## Table of net spin moment per atom, degree of spin polarisation near the Fermi level and Fermi velocity for crystals that contain palladium

The following table holds calculated values. It gives the net spin moment per atom, degree of spin polarisation near the Fermi level and Fermi velocity for 6 crystals that contain palladium. The calculations used vdW-DF2 in SIESTA. The crystal structures had been relaxed beforehand with a different method, PBEsol.

| crystal | net moment per atom (μB) | degree of spin polarisation (%) | mean Fermi velocity (×10⁵ m/s) |
|---|---|---|---|
| MnNiPdPt (Pmmm) | 1.2 | 5.62 | 3.26 |
| CoNiPd (P3m1) | 0.9 | 73.54 | 3.09 |
| Mn2CoPd (P4/mmm) | 2.3 | 50.40 | 3.75 |
| NiPd (R-3m) | 0.5 | 79.01 | 2.95 |
| Co3Pd (P-6m2) | 1.3 | 70.54 | 2.98 |
| FePd3 (P4/mmm) | 1.0 | 47.19 | 4.90 |

- The highest Fermi velocity belongs to FePd3. The lowest Fermi velocity belongs to NiPd.
- The table shows a tendency. The Fermi velocity mostly falls as the degree of spin polarisation near the Fermi level grows.
- CoNiPd and Co3Pd go against this tendency. The degree of spin polarisation near the Fermi level of CoNiPd is higher, at 73.54 % against 70.54 %. Yet its Fermi velocity is higher, at 3.09 ×10⁵ m/s against 2.98 ×10⁵ m/s.
- Of the crystals in the table, 3 contain nickel. For these, the Fermi velocity averages 3.10 ×10⁵ m/s. For the rest, it averages 3.88 ×10⁵ m/s.